# Calculated volume per atom, longitudinal speed of sound and Poisson's ratio of crystals of three elements

For 8 crystals of three elements, the volume per atom, longitudinal speed of sound and Poisson's ratio were calculated with PBEsol. The program used was the unnamed code. The table below shows the results.

| crystal | volume per atom (Å³) | longitudinal speed of sound (km/s) | Poisson's ratio |
|---|---|---|---|
| SnSiO4 (I4_1md) | 10.0 | 7.5 | 0.32 |
| MgSiP2 (I-42d) | 20.7 | 7.2 | 0.32 |
| TiNbSi2 (Immm) | 14.9 | 6.8 | 0.31 |
| V2FeMo (Heusler) | 12.6 | 7.0 | 0.30 |
| BaSr5O6 (P-62m) | 17.1 | 5.2 | 0.28 |
| YIn4N5 (C2/m) | 12.9 | 6.2 | 0.26 |
| AlIn2N3 (Immm) | 11.2 | 7.0 | 0.25 |
| NbAl10W (P312) | 15.6 | 7.1 | 0.20 |

Knowing the longitudinal speed of sound of a crystal in this table does not tell us much about its volume per atom. The volume per atom is largest for MgSiP2, at 20.7 Å³, and smallest for SnSiO4, at 10.0 Å³.